The table below lists the calculated volume per atom and formation energy of 12 crystals of three elements, obtained with LDA in VASP. The mean atomic mass is included for reference. It follows from the formula and is not an outcome of the calculations.

| crystal | structure | volume per atom (Å³) | mean atomic mass (u) | formation energy (eV/atom) |
|---|---|---|---|---|
| Sc2InN3 | I4/mmm | 11.405 | 41.13 | −1.51 |
| Ni4SiGe3 | P2_1/m | 12.486 | 60.09 | −0.44 |
| Ta4P3C | Pm-3m | 14.444 | 103.59 | −0.29 |
| Sc4AlN5 | R-3m | 10.368 | 27.68 | −2.14 |
| La2NiSi3 | P-6m2 | 19.900 | 70.13 | −0.74 |
| Au3PtIr2 | P4mm | 15.465 | 195.07 | 0.08 |
| Si2GeO6 | C222 | 14.405 | 24.98 | −2.71 |
| YSc2N3 | C2/m | 11.943 | 36.81 | −2.19 |
| ScZrPb2 | Pmmm | 22.637 | 137.64 | −0.33 |
| Mo6SiGe | F4_132 | 14.377 | 84.55 | −0.29 |
| Cu2PI | P-6m2 | 21.090 | 71.24 | 0.17 |
| Mg2AgRh | Heusler | 15.349 | 64.85 | −0.37 |

At one end of the range sits ScZrPb2, with a volume per atom of 22.637 Å³. At the other end is Sc4AlN5, with 10.368 Å³. The volume per atom and the mean atomic mass tend to rise together, with a larger volume per atom generally accompanied by a higher mean atomic mass. Still, there are departures from the trend, such as La2NiSi3 and Ta4P3C. Here La2NiSi3 has the larger volume per atom, at 19.900 Å³ against 14.444 Å³, while its mean atomic mass is lower, at 70.13 u against 103.59 u. A similar case is Si2GeO6 compared with Sc2InN3. Although the volume per atom of Si2GeO6 is larger (14.405 Å³ versus 11.405 Å³), its mean atomic mass is lower, at 24.98 u compared with 41.13 u.